Numerical experiment: ionisation energy and mean nearest-neighbour distance of films that contain germanium

In this experiment 9 films that contain germanium were calculated with PBEsol in GPAW, and their ionisation energy and mean nearest-neighbour distance are set out below.

| crystal | crystal structure | film | ionisation energy (eV) | mean nearest-neighbour distance (Å) |
|---|---|---|---|---|
| SiGeO4(110) | C222_1 | 10.0 Å | 8.08 | 1.67 |
| MgGeO3(100) | C2/m | 18.5 Å | 7.92 | 1.82 |
| ZnGeN2(010) | Pna2_1 | 9.6 Å | 6.05 | 1.87 |
| SiGe2F(001) | – | 10 Å, H-capped, F at the surface | 6.91 | 2.05 |
| Ge2TeS(010) | Cm | 6.0 Å | 4.81 | 2.48 |
| Sc2GeTe2Se2(010) | Imm2 | 8.5 Å | 4.78 | 2.66 |
| GeSn2Te2S(11-20) | P3m1 | 6.3 Å | 4.52 | 2.66 |
| Ge2Sb2Te5(010) | Cm | 6.0 Å | 4.38 | 2.75 |
| K3AuGe4(100) | Pmmn | 6.6 Å | 2.87 | 2.76 |

Sorting the table by ionisation energy shows the mean nearest-neighbour distance decreasing for the most part. SiGe2F(001) and ZnGeN2(010) do not fit the pattern. With 6.91 eV, SiGe2F(001) has a higher ionisation energy than ZnGeN2(010) with 6.05 eV, yet the mean nearest-neighbour distance of SiGe2F(001) (2.05 Å) is larger than that of ZnGeN2(010) (1.87 Å).